## Calculated formation energy, effective hole mass, volume per atom and effective electron mass for crystals of space group R-3c

For 15 crystals of space group R-3c, formation energy, effective hole mass, volume per atom and effective electron mass were calculated with r2SCAN using VASP. The results are listed below.

| crystal | formation energy (eV/atom) | hole mass (mₑ) | volume per atom (Å³) | electron mass (mₑ) |
|---|---|---|---|---|
| CdSe3C | 0.1501 | 0.742 | 23.61 | 0.34 |
| ZnCS3 | −0.0770 | 0.781 | 17.24 | 0.45 |
| CdGeO3 | −1.5795 | 1.939 | 10.41 | 0.21 |
| TlBO3 | −1.7325 | 1.383 | 11.56 | 0.34 |
| LaAlS3 | −1.8142 | 0.495 | 20.46 | 0.73 |
| Sc2Se3 | −1.9345 | 0.339 | 24.36 | 1.08 |
| Ga2O3 | −2.0976 | 1.368 | 9.72 | 0.25 |
| Mg4PdO6 | −2.1088 | 3.058 | 10.75 | 0.62 |
| ZnSiO3 | −2.1538 | 1.674 | 10.68 | 0.34 |
| MgCO3 | −2.2500 | 3.126 | 9.23 | 1.25 |
| TaAgO3 | −2.2546 | 1.804 | 12.15 | 0.47 |
| LuInO3 | −2.6919 | 0.833 | 13.93 | 0.30 |
| YAlO3 | −3.6787 | 0.970 | 10.09 | 1.01 |
| LaAlO3 | −3.6876 | 1.630 | 10.88 | 0.71 |
| LaScO3 | −3.8626 | 0.865 | 13.36 | 1.20 |

- Sc2Se3 has the largest volume per atom, 24.36 Å³, and MgCO3 the smallest, 9.23 Å³.
- Effective hole mass and volume per atom tend to move in opposite directions: where effective hole mass is larger, volume per atom is usually smaller.
- An exception: TaAgO3 has an effective hole mass of 1.804 mₑ against 0.970 mₑ for YAlO3, so the larger value, but a volume per atom of 12.15 Å³ against 10.09 Å³, which is larger.
- The 11 crystals that contain oxygen have a mean volume per atom of 11.16 Å³. The others average 21.42 Å³.